This table gives calculated band gaps for 15 crystals of space group P1. The method is PBE, and the program is GPAW 26.7.0. The crystal structures had been relaxed with PBEsol before these calculations. The column of mean atomic masses is derived from the formulas rather than computed.

```
crystal	mean atomic mass (u)	band gap (eV)
AuPtGe2Sn6	125.0	0.000
HfW3Se8	113.5	0.000
Te4Se5	100.6	0.192
Sc2GeTe2Se2	82.2	0.000
Si4Ge4Sn3Pb	80.5	0.000
Fe4Sb3AsS4	66.0	0.568
ZrHf2SnO8	57.9	3.494
ZnBe2Cd3S6	51.1	2.038
Si2Bi3PO14	46.9	0.608
Si8Ge2SnC	41.7	0.000
Si10Ge5C	41.0	0.000
Al3Ga2InN6	34.9	2.398
Y2Al3GaN6	34.4	2.333
HfSi4GeN8	34.0	2.487
Li4H4SeSO10	15.1	4.421
```

Among the 3 crystals that contain oxygen, the mean band gap is 2.841 eV. The other crystals give a mean of 0.835 eV. The mean atomic mass and the band gap tend to move in opposite directions: a higher mean atomic mass usually comes with a smaller band gap. Compare Fe4Sb3AsS4 with Si10Ge5C: a higher mean atomic mass for Fe4Sb3AsS4 (66.0 u against 41.0 u) comes with a larger band gap (0.568 eV against 0.000 eV).